For 8 crystals of space group Pmmn that contain sulfur we calculated the lattice parameter c, density and lattice parameter b with PET-MAD-S 1.6 in UPET, and the table collects those values.

```
crystal  c (Å)  density (g/cm³)  b (Å)
Pb2TeS    8.87             7.71  6.321
SnPbTeS   8.83             6.77  6.212
Cd2TeS    8.24             6.63  5.796
Hg2TeS    8.20             9.34  6.037
CdPbS2    8.08             6.80  5.833
MgPbS2    8.04             5.49  5.748
ZnPbS2    7.91             6.52  5.793
HgTe4S    7.46             6.41  8.421
```

Now compare lattice parameter c with density: crystals with a larger lattice parameter c mostly have a higher density too. Not every crystal fits, though. SnPbTeS has a lattice parameter c of 8.83 Å against 8.20 Å for Hg2TeS, but its density, at 6.77 g/cm³, is lower than the 9.34 g/cm³ of Hg2TeS. Averaged over the 5 crystals that contain tellurium, the density is 7.37 g/cm³, while the others come to 6.27 g/cm³. If you look at Cd2TeS and Hg2TeS, the lattice parameter c is close, 8.24 Å versus 8.20 Å, but the density is 6.63 g/cm³ versus 9.34 g/cm³, which is a clear difference.